**Calculated Young's modulus, mean nearest-neighbour distance and formation energy of crystals of space group Pm that contain boron**

This table holds calculated Young's modulus, mean nearest-neighbour distance and formation energy for 12 crystals of space group Pm that contain boron. The method was PET-OMat-S, and the program was UPET. Some of these crystals exist only on paper. Whether all of them can be made is not shown by calculations like these.

```
crystal	Young's modulus (GPa)	mean nearest-neighbour distance (Å)	formation energy (eV/atom)
In3BSb4	57	2.5893	0.1576
In3BP4	58	2.2807	-0.0421
In3BAs4	69	2.3906	0.0133
AlBSbAs	86	2.2770	0.1846
Sc3B5As7P	88	2.1427	-0.1983
Al4GaInB2P8	131	2.2120	-0.3364
GaB3Sb2AsP	152	2.1528	0.2326
AlInB2N4	203	1.6235	-0.6138
CoNi2PtB4	247	1.9765	-0.1779
Fe2CoPdB4	289	1.9657	-0.2175
FeNi2OsB4	291	1.9920	-0.1994
Fe3CoB4	365	1.9637	-0.3610
```

In most cases, where the Young's modulus is higher, the mean nearest-neighbour distance is smaller. Compare FeNi2OsB4 and AlInB2N4. FeNi2OsB4 has the higher Young's modulus, 291 GPa against 203 GPa. Its mean nearest-neighbour distance, 1.9920 Å, is still larger than the 1.6235 Å of AlInB2N4. The mean nearest-neighbour distance is largest for In3BSb4 and smallest for AlInB2N4. The two values are 2.5893 Å and 1.6235 Å.